Work function and density of states near the Fermi level for a set of films with (001) faces

Below are calculated values of work function and density of states near the Fermi level for 13 films with (001) faces. The calculations used revPBE in VASP. PBEsol was used for the preceding structure relaxation.

\begin{tabular}{lrrrr}
\hline
crystal & crystal structure & film & work function (eV) & DOS within 0.2 eV of the Fermi level (states/eV per atom) \\
\hline
NiB(001) & – & 9 Å, B at the surface & 5.088 & 0.29 \\
AlNi3B2(001) & – & 9 Å, Al at the surface & 3.971 & 0.43 \\
Ni3B2C(001) & – & 9 Å, C at the surface & 5.069 & 0.51 \\
Cu(001) & fcc & 7.1 Å & 4.336 & 0.32 \\
NiGe(001) & Pnma & 11.5 Å & 4.241 & 0.46 \\
Mg2Hg3Pb(001) & – & 14 Å, Pb at the surface & 3.493 & 0.34 \\
CoPtSiGe(001) & P2\_1 & 16.5 Å & 4.931 & 0.39 \\
Ni3B2P(001) & – & 9 Å, P at the surface & 4.631 & 0.31 \\
ZrN(001) & rock salt & 13.7 Å & 2.067 & 0.30 \\
TiSi2(001) & Cmcm & 3.6 Å & 4.210 & 0.70 \\
IrO2(001) & Pa-3 & 9.7 Å & 5.284 & 0.75 \\
NiSi(001) & Pnma & 8.3 Å & 4.306 & 0.48 \\
MgHg2(001) & – & 14 Å, Hg at the surface & 3.898 & 0.38 \\
\hline
\end{tabular}

The highest density of states near the Fermi level here is 0.75 states/eV per atom, for IrO2(001). The lowest is 0.29 states/eV per atom, for NiB(001). No clear link between density of states near the Fermi level and work function appears here.